This table contains 9 films that contain magnesium. Their surface energy, minimum direct gap and mean nearest-neighbour distance were computed with PBEsol in VASP.

| crystal | crystal structure | film | surface energy (J/m²) | minimum direct gap (eV) | mean nearest-neighbour distance (Å) |
|---|---|---|---|---|---|
| CsMgCl3(10-10) | P6_3/mmc | 18.7 Å | 0.106 | 5.16 | 2.6959 |
| NaMgSb(001) | P4/nmm | 7.6 Å | 0.227 | 1.33 | 3.0589 |
| Mg3HgTe2S2(11-20) | P3m1 | 6.5 Å | 0.328 | 2.06 | 2.5060 |
| MgTe(110) | rock salt | 8.4 Å | 0.523 | 0.87 | 2.7866 |
| MgZn2S3(11-20) | P3m1 | 5.8 Å | 0.573 | 2.67 | 2.2888 |
| Mg2Sn3O8(100) | C2/m | 4.9 Å | 0.593 | 2.87 | 1.9706 |
| CaMgS2(11-20) | R-3m | 7.7 Å | 0.900 | 2.30 | 2.5224 |
| MgSnO3(001) | C2/m | 6.0 Å | 0.904 | 2.29 | 1.9783 |
| MgZnO2(010) | Pmc2_1 | 11.2 Å | 1.317 | 1.71 | 1.9315 |

A larger mean nearest-neighbour distance is in general accompanied by a lower surface energy. One departure is seen for CaMgS2(11-20), whose mean nearest-neighbour distance of 2.5224 Å is larger than the 2.2888 Å of MgZn2S3(11-20), while its surface energy of 0.900 J/m² is higher than the 0.573 J/m² of MgZn2S3(11-20). Although the mean nearest-neighbour distance is almost equal for Mg3HgTe2S2(11-20) (2.5060 Å) and CaMgS2(11-20) (2.5224 Å), the surface energy differs markedly, being 0.328 J/m² and 0.900 J/m² respectively.